Calculations with r2SCAN in GPAW 26.7.0 were carried out for 10 crystals with the half-Heusler structure. The table gives the resulting density of states near the Fermi level and Fermi velocity. Prior to these calculations, all structures were relaxed with PBEsol. The mean atomic mass listed in the table is not a result of the calculations but follows directly from the chemical formula.

<table>
<tr><th>crystal</th><th>DOS within 0.2 eV of the Fermi level (states/eV per atom)</th><th>mean atomic mass (u)</th><th>mean Fermi velocity (×10⁵ m/s)</th></tr>
<tr><td>HfCoBi</td><td>0.7</td><td>149</td><td>1.475</td></tr>
<tr><td>InAgAu</td><td>0.4</td><td>140</td><td>11.726</td></tr>
<tr><td>InCuAu</td><td>0.4</td><td>125</td><td>11.440</td></tr>
<tr><td>HfCoSb</td><td>1.0</td><td>120</td><td>1.129</td></tr>
<tr><td>HfCoAs</td><td>1.0</td><td>104</td><td>1.262</td></tr>
<tr><td>NiIrSi</td><td>0.8</td><td>93</td><td>3.806</td></tr>
<tr><td>MnNiSb</td><td>0.2</td><td>78</td><td>8.381</td></tr>
<tr><td>MgCuSn</td><td>0.3</td><td>69</td><td>10.294</td></tr>
<tr><td>AlInSi</td><td>0.2</td><td>57</td><td>9.875</td></tr>
<tr><td>CoNiSi</td><td>1.2</td><td>49</td><td>2.546</td></tr>
</table>

The mean density of states near the Fermi level is 1.0 states/eV per atom for the 4 crystals that contain cobalt and 0.4 states/eV per atom for all other crystals in the table. Across the table, the density of states near the Fermi level tends to decrease as the Fermi velocity increases, though not in every case. The tendency does not hold for InAgAu and MnNiSb: with 11.726 ×10⁵ m/s the Fermi velocity of InAgAu is higher than the 8.381 ×10⁵ m/s of MnNiSb, while the density of states near the Fermi level of InAgAu, 0.4 states/eV per atom, is higher than that of MnNiSb, 0.2 states/eV per atom.